**Calculated mean nearest-neighbour distance, maximum atomic spin moment, formation energy and basal-plane product of resistivity and mean free path of crystals of two elements**

What follows is a table of 6 crystals of two elements. The mean nearest-neighbour distance, maximum atomic spin moment, formation energy and basal-plane product of resistivity and mean free path given for each were calculated in VASP 6.6.1 with PBEsol.

```
crystal	structure	mean nearest-neighbour distance (Å)	max. spin moment of an atom (μB)	formation energy (eV/atom)	basal-plane product of resistivity and mean free path (×10⁻¹⁶ Ω m²)
VSe	NiAs type	2.56	1.81	-0.50	21.552
CoCu2	CdI2 type	2.48	1.46	0.10	6.144
NiPt	P-3m1	2.51	0.80	0.06	5.182
Co2Ru	CdI2 type	2.47	1.33	0.18	3.966
Mn2Sn	P6_3/mmc	2.60	2.95	0.18	13.297
Ru2Ge3	I4/mmm	2.59	0.41	-0.10	10.267
```

Of all the crystals in the table, VSe has the largest basal-plane product of resistivity and mean free path, 21.552 ×10⁻¹⁶ Ω m², and Co2Ru the smallest, 3.966 ×10⁻¹⁶ Ω m². As a broad tendency, the crystals with the larger basal-plane product of resistivity and mean free path are also those with the larger mean nearest-neighbour distance, but the tendency admits exceptions. Exceptions exist, and VSe and Mn2Sn provide one. Although VSe has the larger basal-plane product of resistivity and mean free path of the two, 21.552 ×10⁻¹⁶ Ω m² against 13.297 ×10⁻¹⁶ Ω m², its mean nearest-neighbour distance of 2.56 Å is smaller than that of Mn2Sn, 2.60 Å.